Density, minimum direct gap and volume per atom of crystals that contain selenium

The calculations used rev-vdW-DF2 in VASP and cover 8 crystals that contain selenium. For each, the table gives the density, minimum direct gap and volume per atom.

\begin{tabular}{lrrrr}
\hline
crystal & structure & density (g/cm³) & minimum direct gap (eV) & volume per atom (Å³) \\
\hline
GeSb2Te3Se & Cm & 6.18 & 0.206 & 29.9 \\
Bi3SbTeSe3S2 & Cm & 6.87 & 0.272 & 28.5 \\
Ga3InSe4 & P3m1 & 5.10 & 0.408 & 26.0 \\
Ti2Tl2AsPSe10 & Cm & 5.29 & 0.686 & 27.5 \\
TeSe2 & C2/m & 4.95 & 0.825 & 32.0 \\
WMoSe4 & Cc & 8.02 & 1.060 & 20.6 \\
CdPbSeS & R3m & 7.23 & 1.225 & 24.7 \\
W2SeS3 & P3m1 & 8.21 & 1.404 & 18.3 \\
\hline
\end{tabular}

The highest density in the table belongs to W2SeS3, at 8.21 g/cm³, and the lowest density to TeSe2, at 4.95 g/cm³. There is a tendency for the density to be lower where the volume per atom is larger.

A departure from this pattern appears for GeSb2Te3Se and Ga3InSe4. The volume per atom is larger for GeSb2Te3Se (29.9 Å³) than for Ga3InSe4 (26.0 Å³), yet the density is higher for GeSb2Te3Se (6.18 g/cm³) than for Ga3InSe4 (5.10 g/cm³). GeSb2Te3Se has the larger volume per atom, yet it is the denser of the two. Its atoms are heavier on average, with a mean atomic mass of 111.1 u against 80.0 u for Ga3InSe4. Since density is the mean atomic mass divided by the volume per atom, this accounts for the difference. The 3 crystals that contain sulfur have a mean density of 7.44 g/cm³, compared with 5.91 g/cm³ for the others.